**Calculated density, band gap and volume per atom of crystals of space group P3m1**

For 12 crystals of space group P3m1, I calculated the density, band gap and volume per atom with HSE06+D3 as implemented in VASP 6.6.1. The results are collected in the following table.

```
crystal	density (g/cm³)	band gap (eV)	volume per atom (Å³)
ZrWMoO8	4.522	4.8	16.7
Ga8Se5S3	4.541	2.1	24.0
AlSiPS	2.277	1.9	21.5
Al2TeSe	3.809	1.8	28.4
AlGePS	3.039	1.7	22.2
AlSnPS	3.501	1.6	24.7
Sn4TeS7	4.600	1.5	24.9
Hf2Sn2SeS7	5.290	1.5	23.5
Si4Se7S	4.551	1.2	21.2
W2TeSe2S	9.174	1.1	20.7
In2TeSe	5.443	0.9	33.3
Hf2TiSe5S	6.382	0.6	24.0
```

Of the crystals in the table, W2TeSe2S has the highest density (9.174 g/cm³) and AlSiPS the lowest (2.277 g/cm³). Looking at the densities and band gaps together, a higher density is mostly accompanied by a smaller band gap. This does not hold for ZrWMoO8 and AlGePS. Although the density of ZrWMoO8 is higher (4.522 g/cm³ compared with 3.039 g/cm³), its band gap of 4.8 eV is larger than the 1.7 eV of AlGePS. The mean density is 2.939 g/cm³ among the 3 crystals that contain phosphorus and 5.368 g/cm³ among the others. For the series AlSiPS 2.277 g/cm³, AlGePS 3.039 g/cm³, AlSnPS 3.501 g/cm³, in which a single element moves down its group, I find a density that increases at each step.